The table lists volume per atom and formation energy for 14 crystals that contain tantalum, calculated with PBEsol in GPAW. The mean atomic mass depends only on the formula of a crystal and is therefore not part of the calculated results.

| crystal | structure | mean atomic mass (u) | volume per atom (Å³) | formation energy (eV/atom) |
|---|---|---|---|---|
| TaPbTe3 | P6_3/mmc | 154.2 | 28.760 | -0.0849 |
| TaVBe2Ga2 | P-6m2 | 64.9 | 12.808 | -0.1202 |
| ScTaGa2 | Pmm2 | 91.3 | 17.782 | -0.2329 |
| TaPt2SnTe8 | P2/m | 142.6 | 26.665 | -0.2341 |
| ZrTaSiGe | Pmm2 | 93.2 | 16.967 | -0.4186 |
| TaAs2 | C2/m | 110.3 | 17.699 | -0.5244 |
| Ta3Nb4VC4 | P3m1 | 84.5 | 13.356 | -0.5695 |
| Ta2C | Pbcn | 124.6 | 13.608 | -0.6208 |
| TaNbIr4Mo2Si4 | Pm | 112.2 | 14.321 | -0.7073 |
| TiTa2C2 | R-3m | 86.8 | 12.187 | -0.7937 |
| Hf2Ta2NbC5 | Imm2 | 87.2 | 11.464 | -0.8144 |
| Ti3Ta4C7 | Cm | 68.0 | 10.561 | -0.8235 |
| Ta2Nb2CN3 | I4/mmm | 75.2 | 10.600 | -1.0351 |
| TaSbO5 | Amm2 | 54.7 | 13.731 | -2.0615 |

Among these crystals, TaPbTe3 has the largest volume per atom, 28.760 Å³, and Ti3Ta4C7 has the smallest, 10.561 Å³. On the whole, mean atomic mass and volume per atom rise together in this table: where the mean atomic mass is higher, the volume per atom is mostly larger too. The comparison of Hf2Ta2NbC5 with TaSbO5 runs against the tendency: the mean atomic mass of Hf2Ta2NbC5 is higher (87.2 u against 54.7 u), whereas its volume per atom is smaller (11.464 Å³ against 13.731 Å³). Averaged over the 6 crystals that contain carbon, the volume per atom is 11.963 Å³, while the remaining crystals average 18.592 Å³.